**Results for crystals of four elements, Young's modulus, Poisson's ratio, elastic constant C11 and elastic constant C13**

With PET-OMAD-S in UPET, the Young's modulus, Poisson's ratio, elastic constant C11 and elastic constant C13 were calculated for 20 crystals of four elements. The results are listed in the table.

| crystal | Young's modulus (GPa) | Poisson's ratio | C11 (GPa) | C13 (GPa) |
|---|---|---|---|---|
| HfSi4GeN8 (R3m) | 434 | 0.2177 | 528 | 116.6 |
| Zr2Ti2CN3 (R3m) | 369 | 0.2418 | 426 | 159.3 |
| Zr3Hf2VN6 (P3m1) | 341 | 0.2711 | 445 | 142.1 |
| YScAl2N4 (R-3m) | 312 | 0.2451 | 391 | 81.4 |
| TaWMoP3 (P3m1) | 296 | 0.2738 | 297 | 185.9 |
| ZrHf3Al2C2 (P3m1) | 214 | 0.2131 | 246 | 65.9 |
| PdPt3SiGe3 (I4mm) | 128 | 0.3679 | 251 | 125.3 |
| YMg2PC (P4mm) | 125 | 0.2362 | 189 | 57.5 |
| CaGaSiH (P3m1) | 94 | 0.2185 | 140 | 26.8 |
| BaMgAgGe2 (I-4m2) | 88 | 0.2269 | 99 | 37.2 |
| Ca2CdCuS4 (P4/mmm) | 87 | 0.2934 | 144 | 32.5 |
| Al2CuAgS4 (I-42m) | 70 | 0.3537 | 102 | 68.0 |
| AuSbTeSe (R3m) | 61 | 0.3670 | 112 | 65.7 |
| ZnInSbTe (R3m) | 57 | 0.2821 | 76 | 24.5 |
| Mg2Zn3Te3Se2 (R3m) | 48 | 0.3285 | 74 | 29.8 |
| MgAg2SnS4 (I-42m) | 48 | 0.3599 | 70 | 49.7 |
| MgPb2SeS2 (I4/mmm) | 45 | 0.3548 | 87 | 19.9 |
| ZnHgTeSe (R3m) | 43 | 0.3482 | 67 | 34.5 |
| Cu2HgPbTe4 (I-42m) | 37 | 0.3698 | 58 | 41.1 |
| Cs2AuPBr6 (P4/mmm) | 34 | 0.2947 | 69 | 14.5 |

Of all entries, the Young's modulus of HfSi4GeN8 is highest (434 GPa). That of Cs2AuPBr6 is lowest (34 GPa). The Young's modulus and the elastic constant C11 tend to rise together. A higher Young's modulus is mostly found with a higher elastic constant C11. Against this tendency, the elastic constant C11 of BaMgAgGe2 (99 GPa) is lower than that of AuSbTeSe (112 GPa), although BaMgAgGe2 has a higher Young's modulus (88 GPa against 61 GPa). A mean Young's modulus of 364 GPa is obtained for the 4 crystals that contain nitrogen. The remaining crystals give 92 GPa. The calculations leave open whether all of these crystals can be made. Some are known only on paper.